## Band gaps for a set of crystals of four elements

We calculated the band gaps of 11 crystals of four elements. The method was WC, and the program was GPAW. The results fill the table below. The atom positions and cell shapes come from an earlier relaxation with rev-vdW-DF2. The mean atomic mass is not a calculated result. It follows directly from each formula.

\begin{tabular}{lrrr}
\hline
crystal & structure & band gap (eV) & mean atomic mass (u) \\
\hline
CdMoTeO6 & P-42\_1m & 2.760 & 48.0 \\
SiAs2TeO8 & Pm & 1.495 & 36.1 \\
CaInH2N & P-6m2 & 0.524 & 34.2 \\
Pb4TeSe2S & Cm & 0.509 & 143.3 \\
AlB3P2N2 & Pmm2 & 0.465 & 18.7 \\
TiSn4Se2S8 & P3m1 & 0.282 & 62.5 \\
MgInH2N & P-6m2 & 0.000 & 31.0 \\
AlB3Sb2N2 & Pmm2 & 0.000 & 41.4 \\
Zr2Mo3Sn2C3 & P3m1 & 0.000 & 74.4 \\
NbSn4Se2S8 & P3m1 & 0.000 & 65.5 \\
TaMoTe2Se2 & P-6m2 & 0.000 & 115.0 \\
\hline
\end{tabular}

The mean atomic mass and the band gap show no clear link in this table. 4 crystals in the table contain tellurium. Their mean band gap is 1.191 eV. For the rest, it is 0.182 eV.